We calculated the lattice parameter a, minimum optical phonon frequency and Fermi velocity of 14 crystals with the half-Heusler structure with PBE. The calculations were run in VASP. The results are in the table.

```
crystal,a (Å),min. optical phonon at Γ (cm⁻¹),mean Fermi velocity (×10⁵ m/s)
AgAuO,5.815,-297,1.4
HfTiSi,6.249,-40,1.7
HfZnSb,6.667,82,3.2
HfCuSb,6.446,83,2.6
ScInGe,6.715,96,4.2
ErAlAu,6.621,106,1.4
YPdGe,6.430,113,2.6
MnAuSb,6.445,118,4.5
ScHgGe,6.541,122,4.3
GaInPt,6.269,124,10.0
MnCuSb,6.088,145,5.5
AlInCu,6.096,167,11.8
NbCoSb,5.969,187,2.1
NiSiGe,5.609,214,7.7
```

A similar minimum optical phonon frequency does not mean a similar Fermi velocity. ScHgGe and GaInPt have 122 cm⁻¹ and 124 cm⁻¹ for minimum optical phonon frequency. For Fermi velocity they have 4.3 ×10⁵ m/s and 10.0 ×10⁵ m/s. The minimum optical phonon frequency and the Fermi velocity tend to rise together. A crystal with a higher minimum optical phonon frequency usually has a higher Fermi velocity too. NbCoSb and MnAuSb go against this trend. The minimum optical phonon frequency of NbCoSb is higher (187 cm⁻¹ against 118 cm⁻¹). But its Fermi velocity is lower (2.1 ×10⁵ m/s against 4.5 ×10⁵ m/s). Any negative frequency in the table is really an imaginary one. It means that this form of the structure is not stable.